Below are the calculated ionisation energy and mean nearest-neighbour distance of 9 films with (11-20) faces. All values come from PBEsol calculations in Quantum ESPRESSO.

```
crystal,crystal structure,film,ionisation energy (eV),mean nearest-neighbour distance (Å)
AlBN2(11-20),P3m1,5.7 Å,5.149,1.547
AlGaB2N4(11-20),P3m1,5.7 Å,5.141,1.551
LiMoO2(11-20),R-3m,5.5 Å,3.145,1.955
In2AsN(11-20),P3m1,7.7 Å,4.929,2.232
GaInAsP(11-20),P3m1,4.1 Å,5.535,2.375
CdHgS2(11-20),R3m,8.3 Å,5.759,2.472
Cd2SeS(11-20),P3m1,6.3 Å,5.942,2.507
ZnCd3Se4(11-20),P3m1,8.4 Å,5.842,2.518
CdTe(11-20),wurtzite,9.2 Å,5.411,2.767
```

As a tendency, the ionisation energy is higher for the crystals with a larger mean nearest-neighbour distance. LiMoO2(11-20) does not follow this tendency: its mean nearest-neighbour distance is larger than that of AlBN2(11-20) (1.955 Å compared with 1.547 Å), yet its ionisation energy is lower (3.145 eV compared with 5.149 eV). The mean ionisation energy is 5.739 eV for the 4 crystals that contain cadmium and 4.780 eV for all others. In this set, LiMoO2(11-20) has the lowest ionisation energy, 3.145 eV, and Cd2SeS(11-20) the highest, 5.942 eV.